The table below lists the change in volume per atom, distance to the site's neighbours and substitution energy of 15 point defects in crystals that contain platinum, calculated with r2SCAN+D3(BJ) in VASP.

```
crystal,crystal structure,defect,change in volume (%),mean distance to neighbours (Å),substitution energy (eV)
PtSe2,CdI2 type,"Pb-doped, cell of 27 atoms",8.2,2.752,1.1
Pt2SnSe6,P-3m1,"Cl-doped, cell of 36 atoms",0.4,2.573,0.5
HfPtSe2S2,Pm,"Br-doped, cell of 24 atoms",0.8,2.846,-0.3
PtSnSe3S,P3m1,"Bi-doped, cell of 24 atoms",0.2,2.944,1.9
PtSn2S6,C2/m,"P-doped, cell of 27 atoms",-2.1,2.490,2.1
PtSnSe2S2,P3m1,"P-doped, cell of 36 atoms",-1.0,2.320,0.8
Pt3Te2Se2S2,P3m1,"As-doped, cell of 36 atoms",-1.2,2.521,0.2
PtTe2,CdI2 type,"Bi-doped, cell of 27 atoms",0.3,2.786,0.0
Pt3Se5S,Cm,"Sb-doped, cell of 27 atoms",-1.1,2.648,0.0
PtSnS4,P-3m1,"I-doped, cell of 24 atoms",4.6,2.733,1.1
TiPtS4,P-3m1,"N-doped, cell of 24 atoms",-4.4,1.943,1.4
Pt4Se5S3,P3m1,"I-doped, cell of 36 atoms",3.1,2.771,1.0
Pt3TeSe5,P3m1,"Al-doped, cell of 36 atoms",-0.2,2.567,-1.4
PtSnSe4,P2/m,"In-doped, cell of 24 atoms",-3.0,2.729,0.1
Pt3Se4S2,P3m1,"Sb-doped, cell of 36 atoms",-0.8,2.637,0.3
```

Of all entries, Pb-doped PtSe2 has the largest change in volume per atom and N-doped TiPtS4 the smallest change in volume per atom, at 8.2 % and -4.4 % respectively. A positive relation between distance to the site's neighbours and change in volume per atom is apparent. Crystals whose distance to the site's neighbours is larger generally have a larger change in volume per atom, though not in every case. Bi-doped PtSnSe3S and I-doped PtSnS4 go against this tendency. Bi-doped PtSnSe3S has the larger distance to the site's neighbours of the two (2.944 Å against 2.733 Å). Yet its change in volume per atom is smaller: 0.2 % against 4.6 %. I-doped PtSnS4 and In-doped PtSnSe4 have nearly the same distance to the site's neighbours (2.733 Å and 2.729 Å), yet their change in volume per atom values differ clearly, at 4.6 % against -3.0 %. Only neutral defects are considered, and the energies refer to exchange of atoms with the pure elements.